Density of states near the Fermi level and work function for films with (11-20) faces

Included here are 7 films with (11-20) faces, each with its density of states near the Fermi level and work function. The calculations were carried out in SIESTA 5.4.2 at the vdW-DF level. The crystal structures had been relaxed beforehand with PBE, not with the method used for these calculations.

| crystal | crystal structure | film | DOS within 0.2 eV of the Fermi level (states/eV per atom) | work function (eV) |
|---|---|---|---|---|
| ZrHfCN(11-20) | R3m | 9.8 Å | 0.389 | 2.93 |
| NbN(11-20) | WC type | 5.9 Å | 0.658 | 3.69 |
| Al2CuAg(11-20) | R3m | 4.3 Å | 0.389 | 4.03 |
| ZrAl(11-20) | WC type | 9.2 Å | 0.797 | 2.76 |
| MoSiC2(11-20) | P3m1 | 4.7 Å | 0.479 | 4.55 |
| Ti2CN(11-20) | R-3m | 4.5 Å | 0.440 | 3.59 |
| Co2NiSiGe(11-20) | P-6m2 | 3.8 Å | 1.008 | 4.42 |

Of the crystals listed, ZrAl(11-20) has the smallest work function (2.76 eV) and MoSiC2(11-20) the largest (4.55 eV). No consistent link between work function and density of states near the Fermi level is apparent in these data.